The table below gives the formation energy and maximum atomic spin moment of 15 crystals of space group Cm, calculated with PBE in Quantum ESPRESSO. Unlike the other columns, the mean atomic mass needs no calculation, since the formula alone fixes it.

\begin{tabular}{lrrr}
\hline
crystal & mean atomic mass (u) & formation energy (eV/atom) & max. spin moment of an atom (μB) \\
\hline
TiVO4 & 27 & -2.6997 & 0.72 \\
ScFeBi2O6 & 61 & -1.7179 & 3.63 \\
Ca2Ir2SO5 & 58 & -1.4593 & 0.42 \\
FeRuBi2O6 & 67 & -0.9674 & 3.53 \\
TiCrCN & 31 & -0.7661 & 1.68 \\
CdCo2O3 & 46 & -0.6871 & 2.40 \\
TaCr5N6 & 44 & -0.5738 & 0.75 \\
MnHgS2 & 80 & -0.3686 & 3.99 \\
MnFe2CoB2 & 41 & -0.3070 & 1.94 \\
Mn2PI & 67 & -0.2446 & 3.61 \\
MnFe4Pd11 & 91 & -0.1201 & 3.79 \\
MnFePt & 102 & -0.0243 & 2.62 \\
MnFe5Co & 56 & 0.0281 & 2.44 \\
MnFeNi & 56 & 0.0459 & 1.85 \\
MnFePd & 72 & 0.0756 & 2.69 \\
\hline
\end{tabular}

As a rule, the crystals with a larger maximum atomic spin moment also have a higher mean atomic mass, though the rule is not strict. A counterexample is MnFe2CoB2, which has a larger maximum atomic spin moment than Ca2Ir2SO5 (1.94 μB against 0.42 μB) and still a mean atomic mass that is lower (41 u against 58 u). Of all the crystals listed, MnHgS2 has the largest maximum atomic spin moment (3.99 μB) and Ca2Ir2SO5 the smallest (0.42 μB). Consider MnFeNi 1.85 μB, MnFePd 2.69 μB, MnFePt 2.62 μB. One element moves down its group each time, yet the maximum atomic spin moment does not change in one direction only.